All values of Young's modulus and formation energy in this table come from PET-OMat-S calculations performed with UPET on 9 crystals that contain silicon.

```
crystal               Young's modulus (GPa)  formation energy (eV/atom)
Fe2Ni2Ir5Si (P4/mmm)                    279                     -0.0942
Ta3Ir4MoSi4 (Pm)                        274                     -0.7438
Pd3W3Si2Ge (P-6)                        220                     -0.0703
Ti2SiC (R-3m)                           209                     -0.7439
CdCoIrSi (P4mm)                         191                     -0.2759
Si5GeSnC3 (Cm)                          151                      0.2600
ScTaPd2Si2 (R3m)                        130                     -0.5620
Co4PtRuSi6 (I-42m)                       99                     -0.3146
CsLaSi4 (Pmmm)                           51                     -0.2276
```

Among these crystals, Si5GeSnC3 has the highest formation energy, 0.2600 eV/atom, and Ti2SiC the lowest formation energy, -0.7439 eV/atom. No clear relation between the formation energy and the Young's modulus is apparent in this table.